# Electron affinity and band gap, films that contain lead

The table below holds electron affinity and band gap for 11 films that contain lead. All values were calculated with WC using GPAW. Geometry from a prior relaxation with r2SCAN.

| crystal | crystal structure | film | electron affinity (eV) | band gap (eV) |
|---|---|---|---|---|
| MgPbSe2(11-20) | R-3m | 4.1 Å | 3.09 | 2.212 |
| CdPb2S3(100) | Immm | 8.0 Å | 3.36 | 1.301 |
| PbSO3(010) | P2_1/m | 8.0 Å | 3.29 | 2.362 |
| Pb4Te3S(100) | C2/m | 21.8 Å | 4.39 | 0.711 |
| PbSbS2Br(100) | C2/m | 20.5 Å | 4.12 | 0.627 |
| Pb2SeS(100) | P4/nmm | 4.3 Å | 3.10 | 1.566 |
| PbS(001) | rock salt | 14.9 Å | 3.49 | 0.760 |
| CdPbAsP(010) | Cc | 12.9 Å | 4.59 | 0.274 |
| PbSe(110) | rock salt | 8.6 Å | 3.46 | 1.056 |
| GePb2C(11-20) | R3m | 4.0 Å | 3.88 | 0.470 |
| ZnPbS2(11-20) | R3m | 7.8 Å | 3.50 | 1.667 |

Where the band gap is larger, the electron affinity is mostly smaller. Pb4Te3S(100) and GePb2C(11-20) go against the trend. Band gap: 0.711 eV and 0.470 eV. Electron affinity: 4.39 eV and 3.88 eV, so the electron affinity of Pb4Te3S(100) is larger. Another exception: the band gap of ZnPbS2(11-20) is larger than that of CdPb2S3(100) (1.667 eV vs. 1.301 eV), yet the electron affinity of ZnPbS2(11-20) is larger (3.50 eV vs. 3.36 eV). Range of electron affinity: from 3.09 eV for MgPbSe2(11-20) to 4.59 eV for CdPbAsP(010). Crystals that contain selenium: 3, mean electron affinity 3.22 eV. All others: mean 3.83 eV.